# Table of minimum direct gap and mean nearest-neighbour distance for films that contain fluorine

Listed below are the minimum direct gap and mean nearest-neighbour distance of 7 films that contain fluorine. All values were obtained from PBEsol calculations in VASP.

| crystal | crystal structure | film | minimum direct gap (eV) | mean nearest-neighbour distance (Å) |
|---|---|---|---|---|
| SrCaF4(11-20) | R-3m | 4.0 Å | 5.98 | 2.27 |
| MgZnNF(11-20) | P-6m2 | 3.5 Å | 2.48 | 1.91 |
| Rb2KF3(001) | – | 8 Å, Rb at the surface | 4.96 | 2.68 |
| Li2ZrF6(10-10) | P-31m | 12.9 Å | 6.77 | 1.97 |
| CaF2(111) | fluorite | 6.2 Å | 6.90 | 2.33 |
| BeF2(10-11) | P6_222 | 10.0 Å | 6.15 | 1.51 |
| Zn3Hg2F10(001) | – | 8 Å, Hg at the surface | 2.15 | 1.99 |

No clear relation between the minimum direct gap and the mean nearest-neighbour distance is apparent in this table. The largest minimum direct gap in the table is found for CaF2(111), with 6.90 eV. The smallest minimum direct gap is that of Zn3Hg2F10(001), with 2.15 eV.